**Table of maximum atomic spin moments for crystals that contain oxygen**

The following table holds the maximum atomic spin moments of 11 crystals that contain oxygen. The values come from calculations in the unnamed plane-wave code with HSEsol. Before these calculations, all structures had been relaxed with PBEsol. The column of mean atomic mass is derived from the formula alone.

\begin{tabular}{lrr}
\hline
crystal & mean atomic mass (u) & max. spin moment of an atom (μB) \\
\hline
BiFeO3 (R3c) & 63 & 4.0 \\
Fe3PO7 (R3m) & 28 & 3.9 \\
FeO (rock salt) & 36 & 3.6 \\
CaFeO2 (P4/mmm) & 32 & 3.3 \\
CaFeSO (P6\_3mc) & 36 & 3.2 \\
Nd2CuO4 (I4/mmm) & 59 & 2.8 \\
Ca3VO4 (Pm-3m) & 29 & 2.3 \\
LiVP3HO10 (C2) & 19 & 1.5 \\
YFeAsO (P4/nmm) & 59 & 0.9 \\
TiVO4 (Pmc2\_1) & 27 & 0.8 \\
TaGaCu4O8 (I-4m2) & 45 & 0.7 \\
\hline
\end{tabular}

No consistent trend connects the maximum atomic spin moment with the mean atomic mass here. A mean maximum atomic spin moment of 3.1 μB is found for the 6 crystals that contain iron, compared with 1.6 μB for the rest.